Collected here are the Debye temperature, longitudinal speed of sound and formation energy of 8 crystals of space group Pmm2. None of the values is taken from experiment, since each was obtained in a MACE-MPA-0 calculation with MACE 0.3.16.

| crystal | elastic Debye temperature (K) | longitudinal speed of sound (km/s) | formation energy (eV/atom) |
|---|---|---|---|
| MnFeNi6 | 464.1 | 5.9 | −0.07 |
| PtIrW2 | 375.1 | 5.2 | −0.27 |
| MnCoNi5Os | 456.6 | 5.7 | 0.03 |
| Ni3Ag3Sn2 | 235.3 | 3.8 | 0.05 |
| SrCaZr2O6 | 428.4 | 6.3 | −3.33 |
| LaCeAu2Bi2Sb2 | 180.6 | 3.1 | −0.67 |
| TaZn2SbAs4 | 173.5 | 3.7 | 0.00 |
| CuAu2Pd3Sn2 | 168.2 | 3.4 | −0.27 |

Within the table, Ni3Ag3Sn2 has the highest formation energy, at 0.05 eV/atom, while SrCaZr2O6 has the lowest, at −3.33 eV/atom. Comparing the Debye temperature with the formation energy, we find no consistent pattern in these data.

It should be kept in mind that such calculations cannot tell whether each of these crystals can be made, and several are known only on paper.